This table holds density of states near the Fermi level and maximum shift of a host atom of 14 point defects in crystals that contain tellurium, all worked out by calculation in the unnamed plane-wave code with rVV10.

```json
[
  {"crystal": "TaW3Te4Se4", "crystal structure": "P3m1", "defect": "Se vacancy (site 3 of 4), cell of 35 atoms", "DOS within 0.4 eV of the Fermi level (states/eV per atom)": 0.381, "max. shift of a host atom (Å)": 1.8},
  {"crystal": "ZrHfTe2Se2", "crystal structure": "P2/m", "defect": "Kr interstitial, cell of 25 atoms", "DOS within 0.4 eV of the Fermi level (states/eV per atom)": 0.207, "max. shift of a host atom (Å)": 1.6},
  {"crystal": "Hf2TeSeS2", "crystal structure": "P3m1", "defect": "Te interstitial, cell of 25 atoms", "DOS within 0.4 eV of the Fermi level (states/eV per atom)": 0.191, "max. shift of a host atom (Å)": 1.4},
  {"crystal": "TiWMo2Te8", "crystal structure": "Imm2", "defect": "Mo vacancy, cell of 23 atoms", "DOS within 0.4 eV of the Fermi level (states/eV per atom)": 0.650, "max. shift of a host atom (Å)": 0.5},
  {"crystal": "WSnTeSeS2", "crystal structure": "P3m1", "defect": "Se vacancy, cell of 23 atoms", "DOS within 0.4 eV of the Fermi level (states/eV per atom)": 0.289, "max. shift of a host atom (Å)": 0.4},
  {"crystal": "Hf4TaTe4S6", "crystal structure": "P-3m1", "defect": "S interstitial, cell of 46 atoms", "DOS within 0.4 eV of the Fermi level (states/eV per atom)": 0.439, "max. shift of a host atom (Å)": 0.4},
  {"crystal": "MoTe2", "crystal structure": "P2_1/m", "defect": "He interstitial, cell of 25 atoms", "DOS within 0.4 eV of the Fermi level (states/eV per atom)": 0.374, "max. shift of a host atom (Å)": 0.2},
  {"crystal": "GaGe2SbTe5", "crystal structure": "P3m1", "defect": "Ge-on-Sb antisite, cell of 36 atoms", "DOS within 0.4 eV of the Fermi level (states/eV per atom)": 0.389, "max. shift of a host atom (Å)": 0.2},
  {"crystal": "FeTe", "crystal structure": "P4/nmm", "defect": "Fe-on-Te antisite, cell of 32 atoms", "DOS within 0.4 eV of the Fermi level (states/eV per atom)": 0.717, "max. shift of a host atom (Å)": 0.2},
  {"crystal": "SnPbTeSe2", "crystal structure": "R3m", "defect": "Pb-on-Sn antisite, cell of 35 atoms", "DOS within 0.4 eV of the Fermi level (states/eV per atom)": 0.519, "max. shift of a host atom (Å)": 0.2},
  {"crystal": "Pt5Te2Se8", "crystal structure": "P3m1", "defect": "Pt vacancy (site 1 of 5), cell of 44 atoms", "DOS within 0.4 eV of the Fermi level (states/eV per atom)": 0.387, "max. shift of a host atom (Å)": 0.1},
  {"crystal": "NbMoTe4", "crystal structure": "P-6m2", "defect": "H interstitial, cell of 25 atoms", "DOS within 0.4 eV of the Fermi level (states/eV per atom)": 0.341, "max. shift of a host atom (Å)": 0.1},
  {"crystal": "Sn2TeSeS2", "crystal structure": "P1", "defect": "Se-on-Sn antisite (site 3 of 4), cell of 24 atoms", "DOS within 0.4 eV of the Fermi level (states/eV per atom)": 0.257, "max. shift of a host atom (Å)": 0.1},
  {"crystal": "TaWTeSe3", "crystal structure": "P3m1", "defect": "H interstitial, cell of 25 atoms", "DOS within 0.4 eV of the Fermi level (states/eV per atom)": 0.321, "max. shift of a host atom (Å)": 0.1}
]
```

The density of states near the Fermi level ranges from 0.191 states/eV per atom for the Te interstitial in Hf2TeSeS2 to 0.717 states/eV per atom for the Fe-on-Te antisite in FeTe. In this set, the maximum shift of a host atom does not follow the density of states near the Fermi level in any clear way.